# Crystals of space group I-4 that contain selenium: formation energy, band gap and lattice parameter a

LDA calculations in VASP 6.6.1 gave the formation energy, band gap and lattice parameter a listed here for 9 crystals of space group I-4 that contain selenium. The mean atomic mass is not a calculated result but follows from the formula.

```
crystal	formation energy (eV/atom)	mean atomic mass (u)	band gap (eV)	a (Å)
ZnCu2SiSe4	-0.3891	67.06	0.7	5.4696
HfZnCu2Se4	-0.5744	85.86	1.0	5.5664
AlInCu2Se4	-0.5109	73.10	0.3	5.6093
Hg2GeSe4	-0.2260	112.81	0.2	5.6333
TiHg2Se4	-0.4466	109.28	0.4	5.6553
Cu2HgSnSe4	-0.2490	95.28	0.0	5.7184
ZnAu2SiSe4	-0.2112	100.41	0.0	5.7550
ZnAg2SiSe4	-0.3340	78.14	0.7	5.8053
AgAuHgSiSe4	-0.1532	106.17	0.0	5.8275
```

Crystals that contain zinc (4 in the table) average 0.6 eV in band gap, the rest 0.2 eV. A higher formation energy tends to go with a smaller band gap. ZnAg2SiSe4 goes against this: its formation energy is higher than that of AlInCu2Se4 (-0.3340 eV/atom against -0.5109 eV/atom), yet its band gap is larger (0.7 eV against 0.3 eV).